Using SIESTA with WC, we computed the surface energy, minimum direct gap and ionisation energy of 9 films that contain nitrogen, and the table reports the results.

| crystal | crystal structure | film | surface energy (J/m²) | minimum direct gap (eV) | ionisation energy (eV) |
|---|---|---|---|---|---|
| CdCN2(110) | I-42d | 6.9 Å | 0.291 | 3.058 | 6.0 |
| Ta3N5(010) | Cmcm | 10.2 Å | 1.648 | 1.304 | 6.0 |
| Si3N4(0001) | P6_3/m | 5.9 Å | 2.886 | 2.187 | 6.2 |
| Y2Si3N4O3(100) | P-42_1m | 7.6 Å | 2.674 | 1.437 | 4.3 |
| AlInSbN(11-20) | P3m1 | 3.9 Å | 0.307 | 1.506 | 5.0 |
| MgZn2N2(11-20) | P-3m1 | 6.6 Å | 1.768 | 0.825 | 4.2 |
| In2PN(11-20) | P3m1 | 3.9 Å | 0.503 | 1.898 | 5.4 |
| In3As2N(100) | Imm2 | 8.0 Å | 0.579 | 0.841 | 5.1 |
| MgSnN2(11-20) | P-6m2 | 3.7 Å | 1.163 | 0.780 | 4.7 |

Among these crystals, Si3N4(0001) has the highest ionisation energy, 6.2 eV, and MgZn2N2(11-20) the lowest, 4.2 eV. In general, the ionisation energy is higher where the minimum direct gap is larger, with some exceptions. Compared with In3As2N(100), Y2Si3N4O3(100) has a larger minimum direct gap (1.437 eV versus 0.841 eV) but an ionisation energy that is lower (4.3 eV versus 5.1 eV), contrary to the general tendency. One more departure from the trend concerns AlInSbN(11-20) and Ta3N5(010), where the crystal with the larger minimum direct gap, AlInSbN(11-20) at 1.506 eV against 1.304 eV, does not have the expected ionisation energy: its value of 5.0 eV is lower than the 6.0 eV found for Ta3N5(010). With almost equal minimum direct gaps (0.825 eV for MgZn2N2(11-20), 0.841 eV for In3As2N(100)), the two crystals still differ distinctly in ionisation energy: 4.2 eV against 5.1 eV.